These are my optB88-vdW results from CP2K for 10 single layers, listing the energy above the bulk and minimum direct gap of each.

```
crystal,energy above the bulk (J/m²),minimum direct gap (eV)
Ti2CO2,0.54,1.147
WTeS,0.50,1.481
W2SeS3,0.46,1.762
PtSe2,0.42,1.518
WSe2,0.40,1.519
ZrHf2S6,0.39,1.753
MoTe2,0.36,0.954
BiSbTe2Se,0.36,1.112
ZrIN,0.32,1.861
GaIn3Se4,0.32,1.483
```

I get a mean energy above the bulk of 0.45 J/m² for the 3 crystals that contain tungsten and 0.39 J/m² for all others. In this set, the energy above the bulk and the minimum direct gap don't seem to be connected in any obvious way.